Minimum direct gap, maximum zone-centre phonon frequency without LO shift and volume per atom computed for crystals of three elements

The table below lists the minimum direct gap, maximum zone-centre phonon frequency without LO shift and volume per atom of 14 crystals of three elements, calculated with PBE in SIESTA. Only the mean atomic mass is taken directly from the formula rather than from the calculations.

| crystal | mean atomic mass (u) | minimum direct gap (eV) | max. phonon at Γ, no LO shift (cm⁻¹) | volume per atom (Å³) |
|---|---|---|---|---|
| ZnCdTe2 (Pmc2_1) | 108.25 | 0.99 | 185 | 32.353 |
| GaAlSb2 (R3m) | 85.06 | 0.18 | 310 | 30.398 |
| Zn3CdSe4 (P3m1) | 78.05 | 0.98 | 243 | 24.912 |
| PbClF (P4/nmm) | 87.22 | 3.44 | 291 | 20.756 |
| AgBiO2 (R-3m) | 87.21 | 2.00 | 520 | 19.389 |
| CaZn2P2 (P-3m1) | 46.56 | 1.12 | 303 | 19.240 |
| LaScF6 (P2/m) | 37.23 | 4.73 | 486 | 15.293 |
| SrCaF4 (R-3m) | 33.95 | 7.02 | 312 | 15.207 |
| NaNO2 (Imm2) | 17.25 | 2.57 | 1289 | 13.978 |
| KNbO3 (P4mm) | 36.00 | 2.33 | 610 | 13.323 |
| Mg2CdN2 (P-3m1) | 37.81 | 0.58 | 492 | 13.233 |
| Mg2ZnN2 (P-3m1) | 28.40 | 0.55 | 509 | 11.752 |
| GaAl3N4 (P-43m) | 25.84 | 3.39 | 692 | 10.989 |
| ScBN2 (R-3m) | 20.95 | 2.06 | 723 | 8.488 |

- Of all entries, NaNO2 shows the highest maximum zone-centre phonon frequency without LO shift, 1289 cm⁻¹, and ZnCdTe2 the lowest, 185 cm⁻¹.
- For most of the crystals, a higher maximum zone-centre phonon frequency without LO shift goes together with a lower mean atomic mass.
- An exception is AgBiO2: its maximum zone-centre phonon frequency without LO shift (520 cm⁻¹) is higher than that of SrCaF4 (312 cm⁻¹), yet its mean atomic mass (87.21 u) is higher than that of SrCaF4 (33.95 u).
- A further exception is found for KNbO3 and Mg2ZnN2. Although KNbO3 has the higher maximum zone-centre phonon frequency without LO shift (610 cm⁻¹ against 509 cm⁻¹), its mean atomic mass is higher than that of Mg2ZnN2 (36.00 u against 28.40 u).
- Separating the 3 crystals that contain oxygen from the others gives mean values of the maximum zone-centre phonon frequency without LO shift of 806 cm⁻¹ and 413 cm⁻¹, respectively.
- For GaAlSb2 and SrCaF4, the maximum zone-centre phonon frequency without LO shift is almost equal (310 cm⁻¹ and 312 cm⁻¹), but the mean atomic mass is 85.06 u and 33.95 u, respectively.